## Calculated surface energy and mean nearest-neighbour distance of films with (100) faces that contain tin

The table below lists the calculated surface energy and mean nearest-neighbour distance of 12 films with (100) faces that contain tin. All values were obtained with PET-OMat-S in UPET.

| crystal | crystal structure | film | surface energy (J/m²) | mean nearest-neighbour distance (Å) |
|---|---|---|---|---|
| Li2Sn5(100) | P4/mbm | 5.1 Å | 0.38 | 2.9405 |
| SnPb2Te2Se(100) | Imm2 | 4.4 Å | 0.15 | 2.9143 |
| Cd2SnTe3(100) | I4/mmm | 8.8 Å | 0.15 | 2.9104 |
| SnPb4Se5(100) | I4/mmm | 6.4 Å | 0.46 | 2.8766 |
| LaGeSn(100) | I-4m2 | 8.7 Å | 0.59 | 2.8389 |
| CuAg2Sn(100) | Pmmn | 4.6 Å | 0.64 | 2.7911 |
| ZnNiSn8(100) | C222 | 6.5 Å | 0.30 | 2.7294 |
| LaCu2Sn2(100) | P4/nmm | 8.9 Å | 0.86 | 2.7095 |
| Cu3Sn(100) | Pmmn | 8.7 Å | 0.96 | 2.6259 |
| Ni3Sn(100) | Pmmn | 10.5 Å | 1.39 | 2.5595 |
| Si4Ge2SnC3(100) | I-4m2 | 3.5 Å | 0.78 | 1.9673 |
| VSnO4(100) | Cmmm | 9.7 Å | 1.19 | 1.9411 |

When the crystals are compared pairwise, the one with the higher surface energy mostly has the smaller mean nearest-neighbour distance. Not every pair follows the rule. For Li2Sn5(100) the surface energy is 0.38 J/m² and for Cd2SnTe3(100) it is 0.15 J/m², yet the mean nearest-neighbour distance of Li2Sn5(100) (2.9405 Å) is larger than that of Cd2SnTe3(100) (2.9104 Å). At the upper end of the mean nearest-neighbour distance column stands Li2Sn5(100) with 2.9405 Å. At the lower end stands VSnO4(100) with 1.9411 Å.